The density of states near the Fermi level, maximum atomic spin moment and work function in this table come from PBEsol calculations in VASP 6.6.1 and cover 11 films that contain platinum. Structure relaxation was done earlier with PBE, and I kept those structures here.

```
crystal         crystal structure                    film  DOS within 0.2 eV of the Fermi level (states/eV per atom)  max. spin moment of an atom (μB)  work function (eV)
Ni3Pt(111)                      –  8 Å, Pt at the surface                                                        1.8                               0.8                 5.3
Ni2PdPt(110)                 Pmmm                   8.7 Å                                                        1.7                               0.8                 5.3
Ni6PtGe(111)                    –  8 Å, Ge at the surface                                                        1.6                               0.5                 5.0
CoPt(11-20)                     –  8 Å, Co at the surface                                                        1.3                               2.0                 5.0
CoNiPt2(110)                 Pmmm                   8.7 Å                                                        1.3                               2.0                 5.4
Fe3Pt(111)             Cu3Au type                   8.6 Å                                                        1.2                               2.9                 4.9
NiPt2Mo(100)                    –  9 Å, Ni at the surface                                                        1.2                               0.0                 5.0
Fe3CoNiPt(010)               Amm2                   7.4 Å                                                        1.1                               3.0                 4.8
FePt2Mo(100)                    –  9 Å, Fe at the surface                                                        1.0                               2.9                 4.9
Fe3CoPt(0001)                   –  8 Å, Pt at the surface                                                        0.9                               2.8                 4.9
CoPtSi2(010)                    –  7 Å, Co at the surface                                                        0.6                               0.1                 4.8
```

I see a general tendency for a higher density of states near the Fermi level to go with a larger work function. One exception is Fe3CoNiPt(010): its density of states near the Fermi level is higher than that of Fe3CoPt(0001) (1.1 states/eV per atom against 0.9 states/eV per atom), yet its work function is smaller (4.8 eV against 4.9 eV). For the crystals that contain nickel, 6 in all, the density of states near the Fermi level averages 1.4 states/eV per atom. For the remaining ones it averages 1.0 states/eV per atom. Of all entries, Ni3Pt(111) has the highest density of states near the Fermi level, at 1.8 states/eV per atom, and CoPtSi2(010) has the lowest, at 0.6 states/eV per atom.